Calculated with PBEsol in the unnamed plane-wave code, the formation energy, lattice parameter c and volume per atom of 9 crystals of space group P6_322 that contain nitrogen are summarized in the following table. Mean atomic masses were taken from the formulas and are not results of the calculations.

| crystal | formation energy (eV/atom) | c (Å) | volume per atom (Å³) | mean atomic mass (u) |
|---|---|---|---|---|
| Ni3N | -0.0475 | 4.238 | 9.5 | 47.52 |
| V3N | -0.7921 | 4.517 | 11.2 | 41.71 |
| Zr3CN2 | -1.5059 | 5.483 | 12.1 | 52.28 |
| Zr3C2N | -1.1227 | 5.451 | 12.4 | 51.95 |
| Mo3N | -0.2961 | 4.719 | 12.9 | 75.46 |
| W3N | -0.1437 | 4.717 | 13.1 | 141.38 |
| Ti3N | -1.0822 | 4.795 | 13.5 | 39.40 |
| Mg3N | -0.2776 | 5.113 | 16.1 | 21.73 |
| Zr3N | -1.0293 | 5.220 | 17.7 | 71.92 |

Of all entries, Zr3CN2 has the largest lattice parameter c (5.483 Å) and Ni3N the smallest (4.238 Å). There is a clear tendency for the lattice parameter c to be smaller in crystals whose formation energy is higher.

Exceptions do occur. Mg3N has a higher formation energy than V3N (-0.2776 eV/atom against -0.7921 eV/atom), yet its lattice parameter c is larger (5.113 Å against 4.517 Å). Separating the 3 crystals that contain zirconium from the rest gives mean lattice parameters c of 5.385 Å and 4.683 Å, respectively.